**The mean nearest-neighbour distance and effective hole mass of crystals that contain cadmium, as calculated**

The table lists mean nearest-neighbour distance and effective hole mass for 18 crystals that contain cadmium. I calculated every value with PBE, running VASP 6.6.1.

| crystal | mean nearest-neighbour distance (Å) | hole mass (mₑ) |
|---|---|---|
| Cd4PbSe5 (Imm2) | 2.71 | 2.158 |
| CdPb2Cl6 (I4/mmm) | 2.75 | 1.994 |
| ZnCdSn4O6 (Cm) | 2.16 | 1.853 |
| CdBi2S4 (I-42d) | 2.63 | 0.719 |
| CsCdI2Cl (Pmmm) | 3.09 | 0.623 |
| Mg3Cd3SeS5 (P31m) | 2.51 | 0.487 |
| Mg2ZnCd3Se5S (P3m1) | 2.58 | 0.337 |
| CdS (zinc blende) | 2.57 | 0.288 |
| Zn7CdTe8 (R3m) | 2.68 | 0.282 |
| MgCd3Se4 (P-43m) | 2.63 | 0.254 |
| ZnCdTeSe (P3m1) | 2.59 | 0.179 |
| BaCd2P2 (P-3m1) | 2.81 | 0.169 |
| Zn2CdTe3 (C222_1) | 2.71 | 0.164 |
| ZnCd3TeSe3 (R3m) | 2.60 | 0.160 |
| BeCd2HgSe4 (Pm) | 2.47 | 0.157 |
| ZnCdTe2 (Pmm2) | 2.75 | 0.154 |
| ZnCdTeSe (Pmm2) | 2.61 | 0.138 |
| Mg2Cd3Hg3Te8 (P222) | 2.84 | 0.114 |

As far as this table goes, knowing the mean nearest-neighbour distance tells you little about the effective hole mass. The largest mean nearest-neighbour distance belongs to CsCdI2Cl (3.09 Å), while ZnCdSn4O6 has the smallest (2.16 Å). Cd4PbSe5 and Zn7CdTe8 have nearly the same mean nearest-neighbour distance (2.71 Å and 2.68 Å), but clearly different values of the effective hole mass: 2.158 mₑ against 0.282 mₑ.